Volume per atom and formation energy of crystals of space group P4mm, as calculated

The table below lists 12 crystals of space group P4mm with their volume per atom and formation energy. All of these values come from PBEsol calculations run in VASP.

```
crystal      volume per atom (Å³)  formation energy (eV/atom)
ZnSn2Pb2Te5                 29.64                      -0.122
EuIn2Si2                    27.29                      -0.013
CaIn2Si2                    27.14                       0.050
NaInBrCl                    25.43                      -1.165
Hf2Si2PI                    18.71                      -0.725
BaZrCl2O2                   18.69                      -2.701
Sr2NbGaN4                   14.85                      -0.922
Ti3Ta2Co4Cu                 13.32                      -0.226
Zn2Ni2AsP                   13.09                      -0.136
MnCr3GaSn                   12.82                       0.086
CrReO6                      12.69                      -1.583
TiTaCo9W                    11.21                      -0.238
```

Sorting by formation energy tells you little about the volume per atom. The two don't follow each other in any obvious way in this set. If you scan the volume per atom column, the top value belongs to ZnSn2Pb2Te5 with 29.64 Å³ and the bottom value to TiTaCo9W with 11.21 Å³. For the 3 crystals that contain indium, the volume per atom averages 26.62 Å³, compared with 16.11 Å³ for the remaining ones.